### Band gaps across crystals that contain tantalum

The rows hold 7 crystals that contain tantalum. Their band gaps are calculated values, obtained with HSE06@PBE in GPAW. The structures were relaxed beforehand with PBEsol. The mean atomic mass is not a calculated result. It follows from the formula.

| crystal | structure | band gap (eV) | mean atomic mass (u) |
|---|---|---|---|
| Y3TaO7 | C222_1 | 5.477 | 51 |
| Ba3SrTa2O9 | P-3m1 | 5.225 | 67 |
| TaAlO4 | P2_1 | 4.836 | 45 |
| LaTaO4 | I-4m2 | 4.181 | 64 |
| LiTaO3 | cubic perovskite | 4.117 | 47 |
| La2TaAsO8 | Cm | 3.967 | 55 |
| La3Y3TaNbS14 | P1 | 2.114 | 64 |

Here the mean atomic mass of a crystal does not help to predict its band gap. Y3TaO7 has the largest band gap in the table, 5.477 eV. La3Y3TaNbS14 has the smallest band gap, 2.114 eV.